Calculated values of band gaps follow for 13 crystals that contain cadmium. Method: MGGAC. Program: VASP. The input structures had already been relaxed using r2SCAN. Note on the mass column: it is taken from the formula and was not calculated.

| crystal | mean atomic mass (u) | band gap (eV) |
|---|---|---|
| CdCu2GeS4 (Ama2) | 55 | 0.0 |
| CdHg3Te4 (P-43m) | 153 | 0.8 |
| HgCdTe2 (P-4m2) | 142 | 1.2 |
| Cd3Te2S (P3m1) | 104 | 1.2 |
| Cd2SnO4 (Pbam) | 58 | 1.4 |
| Cd3HgTe4 (P-43m) | 131 | 1.6 |
| Cd5Se4S (R3m) | 91 | 1.8 |
| In2CdO4 (spinel) | 58 | 1.9 |
| CdTe (zinc blende) | 120 | 2.1 |
| BeCd2Se3 (P3m1) | 78 | 2.1 |
| CdS (wurtzite) | 72 | 2.2 |
| MgCd2Se3 (P3m1) | 81 | 2.2 |
| BeCd4Se5 (I-4) | 85 | 2.2 |

For crystals that contain selenium (4 of them), the average band gap is 2.1 eV. For the others it is 1.4 eV. The mean atomic mass does not follow the band gap in any clear way in this set.